### Calculated Fermi velocities of crystals that contain bismuth

The following entries cover 9 crystals that contain bismuth. Their Fermi velocities are calculated values, obtained with r2SCAN in GPAW. Structural relaxation had been carried out earlier with PBE. The mean atomic mass requires no calculation beyond the formula itself.

```
crystal,structure,mean Fermi velocity (×10⁵ m/s),mean atomic mass (u)
CuBi,NiAs type,8.866,136.3
NiPdBi2,P-3m1,6.616,145.8
NiAuBi2,P-3m1,6.397,168.4
ZnNiBi2,P-3m1,6.285,135.5
NiRuBi2,P-3m1,5.380,144.4
GaBBi2,P3m1,4.254,124.6
Ba2InBi,Amm2,3.372,149.6
LaBi,CsCl type,3.355,173.9
LiInBiCl,P-6m2,3.317,91.5
```

The Fermi velocity is highest for CuBi and lowest for LiInBiCl, the two values being 8.866 ×10⁵ m/s and 3.317 ×10⁵ m/s. Sorting the crystals by Fermi velocity leaves the mean atomic mass without any clear pattern. Close agreement in Fermi velocity between Ba2InBi and LiInBiCl (3.372 ×10⁵ m/s against 3.317 ×10⁵ m/s) is not matched in mean atomic mass, where the values are 149.6 u and 91.5 u.